Ionisation energy, electron affinity and band gap of films with (0001) faces that contain oxygen

What follows is a table of 10 films with (0001) faces that contain oxygen together with their ionisation energy, electron affinity and band gap, each value calculated with PBEsol in Quantum ESPRESSO.

```
crystal          crystal structure                     film  ionisation energy (eV)  electron affinity (eV)  band gap (eV)
Si7S2O12(0001)                   –   13 Å, S at the surface                    7.15                     4.2           2.95
ScIn3O6(0001)                    –  10 Å, Sc at the surface                    6.76                     4.7           2.03
LiNbO3(0001)                   R-3                    4.7 Å                    6.65                     2.6           4.09
Si7Se2O12(0001)                  –  13 Å, Se at the surface                    6.47                     4.0           2.44
Al3GaO6(0001)                    –   9 Å, Ga at the surface                    6.37                     2.4           3.95
Al5GaO9(0001)                    –  13 Å, Ga at the surface                    6.33                     2.3           4.02
MgSnO3(0001)                   R-3                   18.8 Å                    6.18                     3.3           2.83
CaSnO3(0001)                   R-3                   20.3 Å                    4.38                     1.3           3.03
YIn3O6(0001)                     –   10 Å, Y at the surface                    3.77                     1.9           1.88
SrMgTi2O6(0001)                  –   9 Å, Sr at the surface                    3.18                     0.7           2.49
```

In this table, band gap and ionisation energy show no clear relation to each other. The largest band gap in this set belongs to LiNbO3(0001) (4.09 eV), and the smallest band gap belongs to YIn3O6(0001) (1.88 eV).